### A table of formation energy, Young's modulus, Poisson's ratio and minimum optical phonon frequency for crystals that contain titanium

The table below lists the formation energy, Young's modulus, Poisson's ratio and minimum optical phonon frequency of 11 crystals that contain titanium, all calculated with PET-OMat-S in UPET.

| crystal | formation energy (eV/atom) | Young's modulus (GPa) | Poisson's ratio | min. optical phonon at Γ (cm⁻¹) |
|---|---|---|---|---|
| TiCrSb2 (P-3m1) | -0.162 | 104.7 | 0.27 | 130.71 |
| Ti2PN (R-3m) | -1.343 | 262.7 | 0.27 | 209.76 |
| Ti2TaNbSi8 (Pmm2) | -0.459 | 205.4 | 0.26 | 65.40 |
| TiMoSi (P-62m) | -0.600 | 217.4 | 0.30 | 97.45 |
| Ti2VCN2 (Immm) | -1.281 | 421.3 | 0.24 | 164.02 |
| Hf2Ti4CN (P-3m1) | -0.698 | 122.8 | 0.34 | 29.21 |
| ZrTiNbN3 (P3m1) | -1.493 | 323.5 | 0.30 | 130.31 |
| HfTiC2 (P4/mmm) | -0.874 | 390.2 | 0.22 | 213.44 |
| Ti2MnIr (P4/mmm) | -0.706 | 253.4 | 0.29 | 162.36 |
| TiAl5Rh (P4/mmm) | -0.557 | 165.9 | 0.26 | 160.86 |
| TiTaNb2Rh4 (Amm2) | -0.522 | 188.7 | 0.35 | 94.48 |

One trend stands out: when the Young's modulus is higher, the formation energy is in most cases lower. Exceptions do occur, such as Ti2TaNbSi8 compared with Hf2Ti4CN. With 205.4 GPa against 122.8 GPa, Ti2TaNbSi8 has the higher Young's modulus, but its formation energy (-0.459 eV/atom) is higher than that of Hf2Ti4CN (-0.698 eV/atom). A quick scan shows that the Young's modulus ranges from 104.7 GPa for TiCrSb2 up to 421.3 GPa for Ti2VCN2. One caution: a calculation like this cannot show that all of these crystals can be made, and some of them exist only on paper.